Calculated distance to the site's neighbours and density of states near the Fermi level of cobalt-doped crystals

For 7 cobalt-doped crystals, the table gives the distance to the site's neighbours and density of states near the Fermi level as calculated with PBEsol in the unnamed code.

| crystal | crystal structure | defect | mean distance to neighbours (Å) | DOS within 0.4 eV of the Fermi level (states/eV per atom) |
|---|---|---|---|---|
| MnPd2 | Pnma | Co-doped, cell of 24 atoms | 2.70 | 0.72 |
| VIr | P4/mmm | Co-doped, cell of 32 atoms | 2.62 | 1.07 |
| Al2Ni3 | P4/mmm | Co-doped, cell of 40 atoms | 2.59 | 0.67 |
| Cu3Pt | Cu3Au type | Co-doped, cell of 32 atoms | 2.54 | 0.55 |
| FeGe2 | I4/mcm | Co-doped, cell of 24 atoms | 2.49 | 0.55 |
| NiB | Cmcm | Co-doped, cell of 24 atoms | 2.11 | 0.32 |
| BaFeO3 | P6_3/mmc | Co-doped, cell of 30 atoms | 1.89 | 0.30 |

The table places Co-doped MnPd2 at one end of the distance to the site's neighbours range, with 2.70 Å, and Co-doped BaFeO3 at the other, with 1.89 Å. In most cases, a higher density of states near the Fermi level goes together with a larger distance to the site's neighbours. Compare Co-doped VIr with Co-doped MnPd2: Co-doped VIr has the higher density of states near the Fermi level, 1.07 states/eV per atom against 0.72 states/eV per atom, while its distance to the site's neighbours of 2.62 Å is smaller than the 2.70 Å of Co-doped MnPd2.